# Computed density and mean nearest-neighbour distance of crystals that contain oxygen

I calculated the density and mean nearest-neighbour distance of 13 crystals that contain oxygen with SevenNet-0+D3(BJ) in SevenNet, and the results are in the table below. The mean atomic mass needs no calculation of this kind, since it follows from the formula of each crystal.

| crystal | structure | density (g/cm³) | mean atomic mass (u) | mean nearest-neighbour distance (Å) |
|---|---|---|---|---|
| Li8PbO6 | R-3 | 4.4 | 23.91 | 1.93 |
| NaSr3BiO6 | R-3c | 5.8 | 53.71 | 2.26 |
| Sr2TiSnO6 | P4/mmm | 5.7 | 43.78 | 2.14 |
| Na2Si2O5 | Ccc2 | 2.4 | 20.24 | 1.77 |
| GeSnO4 | P6_3mc | 2.8 | 42.56 | 1.76 |
| LaYI2O2 | Imma | 6.0 | 85.60 | 2.65 |
| SiGeO4 | F-43m | 2.4 | 27.45 | 1.63 |
| AlInCu2O4 | C2/m | 5.8 | 41.61 | 1.90 |
| BaTiO3 | R3m | 5.9 | 46.64 | 2.07 |
| BaTi2PbO6 | I4mm | 6.8 | 53.63 | 2.05 |
| Mg5ZnO6 | C2/m | 4.2 | 23.57 | 2.10 |
| HfGeO4 | Cmmm | 7.9 | 52.52 | 1.94 |
| SbAsO4 | P2_1/m | 4.8 | 43.45 | 1.77 |

Looking down the columns, the crystals with the higher mean atomic mass usually also have the higher density. This does not hold for NaSr3BiO6 and HfGeO4. Although NaSr3BiO6 has a higher mean atomic mass, 53.71 u against 52.52 u, its density of 5.8 g/cm³ is lower than the 7.9 g/cm³ of HfGeO4. It might seem that NaSr3BiO6, with the heavier atoms, should be denser than HfGeO4. It is less dense, though, because its atoms take up more room, at 15.4 Å³ per atom compared with 11.0 Å³. Of GeSnO4 and Li8PbO6, GeSnO4 has the higher mean atomic mass, 42.56 u to 23.91 u, and still its density (2.8 g/cm³) is lower than that of Li8PbO6 (4.4 g/cm³). So this pair breaks the tendency too. The volume per atom explains why GeSnO4 comes out less dense than Li8PbO6 despite its heavier atoms. Each atom in GeSnO4 has 25.0 Å³, while in Li8PbO6 it has 9.0 Å³. For the 3 crystals that contain titanium, the average density is 6.1 g/cm³. For all the others it is 4.7 g/cm³.